### Computed shear modulus and longitudinal speed of sound of crystals that contain bismuth

For 10 crystals that contain bismuth, PBEsol calculations in the unnamed code yield the shear modulus and longitudinal speed of sound shown in the table.

| crystal | shear modulus (GPa) | longitudinal speed of sound (km/s) |
|---|---|---|
| Ba2Na4SrCaBi4 (C2/m) | 18.4 | 3.033 |
| SrBiClO2 (Cmcm) | 16.5 | 3.286 |
| Ba2Ag2BiAs (P-3m1) | 26.4 | 3.319 |
| AlCdBiTe (R3m) | 18.2 | 3.322 |
| GaIn3BiAs3 (Amm2) | 20.8 | 3.566 |
| Sr2NbBiO6 (Amm2) | 10.6 | 3.608 |
| LaBiTeO2 (I4mm) | 33.7 | 3.811 |
| YBiO4 (C2/c) | 58.9 | 5.290 |
| Mg2Bi3SbO12 (Cmm2) | 68.8 | 5.640 |
| MgBiSbO6 (P4_2nm) | 75.2 | 6.034 |

Crystals with a higher longitudinal speed of sound mostly have a higher shear modulus as well. The trend fails for Sr2NbBiO6 against Ba2Na4SrCaBi4: Sr2NbBiO6 leads in longitudinal speed of sound (3.608 km/s against 3.033 km/s), but its shear modulus is lower (10.6 GPa against 18.4 GPa).